Take 11 crystals that contain oxygen. Their band gaps were worked out with LDA in GPAW, and that is what the table shows. The starting point is a set of structures relaxed with PBE, a different method from the one behind these results. The mean atomic mass isn't a result of the calculations. It follows directly from the formula.

\begin{tabular}{lrrr}
\hline
crystal & structure & mean atomic mass (u) & band gap (eV) \\
\hline
Pb2O3 & P2\_1/c & 92.48 & 1.0 \\
ZrHfO4 & P4/mmm & 55.62 & 3.1 \\
HfSnO4 & P2\_1/c & 60.20 & 2.2 \\
Nb2O5 & Pbam & 37.97 & 2.4 \\
ZrWO5 & I4mm & 50.72 & 1.3 \\
Si3GeO8 & Immm & 23.74 & 3.2 \\
YScO3 & cubic perovskite & 36.37 & 2.3 \\
MoSO & half-Heusler & 48.00 & 0.0 \\
AlInHgO4 & R3m & 58.06 & 0.0 \\
NaHO & Cmcm & 13.33 & 2.6 \\
Al2O3 & R-3 & 20.39 & 5.5 \\
\hline
\end{tabular}

If you sort by mean atomic mass, the band gaps tend to drop as you go, so a higher mean atomic mass mostly goes with a smaller band gap. An exception is HfSnO4: its mean atomic mass is higher than that of MoSO (60.20 u against 48.00 u), yet its band gap is larger (2.2 eV against 0.0 eV). Likewise, if you compare ZrHfO4 with YScO3, you find that the mean atomic mass of ZrHfO4 is higher, at 55.62 u versus 36.37 u, but the band gap of ZrHfO4 (3.1 eV) is larger than that of YScO3 (2.3 eV).